Density, transverse speed of sound, Young's modulus and bulk modulus for a set of crystals that contain palladium

Table entries give the density, transverse speed of sound, Young's modulus and bulk modulus for 8 crystals that contain palladium. These values come from PET-OMat-S calculations carried out in UPET 0.3.1.

| crystal | density (g/cm³) | transverse speed of sound (km/s) | Young's modulus (GPa) | bulk modulus (GPa) |
|---|---|---|---|---|
| Fe2NiPdB2 (Cm) | 8.4 | 2.980 | 198 | 185 |
| V4Pd5Pt3 (C2) | 12.6 | 2.593 | 222 | 199 |
| In2NiPd (C2/m) | 8.5 | 2.244 | 112 | 102 |
| Pd3PtGe4 (Cmc2_1) | 10.0 | 2.124 | 121 | 127 |
| MgPd3 (Cu3Au type) | 9.1 | 1.823 | 84 | 127 |
| CuAgPdSn (Pmmm) | 9.9 | 1.758 | 84 | 109 |
| PdPtSn8 (C222) | 8.3 | 1.583 | 55 | 50 |
| ZrPdTe4 (P-3m1) | 6.9 | 1.429 | 36 | 30 |

In general, the bulk modulus rises with the density, though not in every case. The tendency does not hold for CuAgPdSn and Fe2NiPdB2. Of the two, CuAgPdSn has the higher density, at 9.9 g/cm³ compared with 8.4 g/cm³. Its bulk modulus, however, is lower: 109 GPa compared with 185 GPa. The mean density is 10.3 g/cm³ for the 3 crystals that contain platinum. It is 8.6 g/cm³ for all other crystals in the table.